For 18 crystals that contain tellurium we calculated the maximum zone-centre phonon frequency without LO shift and transverse speed of sound with Stillinger-Weber in LAMMPS 22 Jul 2025, and the results are gathered in the table below. While the other values are calculated, the mean atomic mass is read off from the composition given by the formula.

| crystal | structure | mean atomic mass (u) | max. phonon at Γ, no LO shift (cm⁻¹) | transverse speed of sound (km/s) |
|---|---|---|---|---|
| Cd6TeS5 | C2 | 80.2 | 374 | 2.673 |
| Zn5Cd5Te8S2 | Cm | 98.7 | 375 | 2.012 |
| Cd5Te4Se | I-4 | 115.1 | 229 | 1.922 |
| ZnCd6Te6Se | Cm | 113.2 | 257 | 1.907 |
| Zn2CdTe3 | Cmc2_1 | 104.3 | 273 | 1.874 |
| Cd5HgTe6 | P3m1 | 127.4 | 203 | 1.743 |
| ZnCd2HgTe4 | P-4m2 | 125.1 | 258 | 1.691 |
| Hg6TeS5 | P31m | 124.3 | 347 | 1.679 |
| Zn2HgTe3 | P3m1 | 119.0 | 271 | 1.660 |
| Cd2Hg2Te3Se | R3m | 136.0 | 219 | 1.612 |
| CdHg3Te2S2 | Cmm2 | 129.2 | 340 | 1.585 |
| ZnHg3Te4 | Cm | 147.2 | 254 | 1.447 |
| ZnHg4Te4Se | I-4 | 145.7 | 252 | 1.444 |
| Hg4TeSe3 | P3m1 | 145.9 | 212 | 1.431 |
| ZnHg4Te5 | Imm2 | 150.6 | 257 | 1.414 |
| Hg2TeS | P3m1 | 140.2 | 329 | 1.413 |
| Hg5Te4Se | Cm | 159.2 | 202 | 1.362 |
| HgTe | wurtzite | 164.1 | 171 | 1.336 |

Crystals with a higher maximum zone-centre phonon frequency without LO shift mostly have a lower mean atomic mass, although the trend is not strict. One exception to this is Hg2TeS, which has a higher maximum zone-centre phonon frequency without LO shift than Cd5Te4Se (329 cm⁻¹ against 229 cm⁻¹), yet its mean atomic mass of 140.2 u is higher than the 115.1 u of Cd5Te4Se. The same happens with ZnHg4Te5 and Cd5HgTe6: although the maximum zone-centre phonon frequency without LO shift of ZnHg4Te5 is higher (257 cm⁻¹ compared with 203 cm⁻¹), the mean atomic mass of ZnHg4Te5 is higher, at 150.6 u against 127.4 u for Cd5HgTe6. Although the maximum zone-centre phonon frequency without LO shift of ZnCd6Te6Se (257 cm⁻¹) is almost equal to that of ZnHg3Te4 (254 cm⁻¹), the two crystals differ markedly in mean atomic mass: 113.2 u against 147.2 u. The highest maximum zone-centre phonon frequency without LO shift in the table belongs to Zn5Cd5Te8S2 (375 cm⁻¹), and the lowest to HgTe (171 cm⁻¹).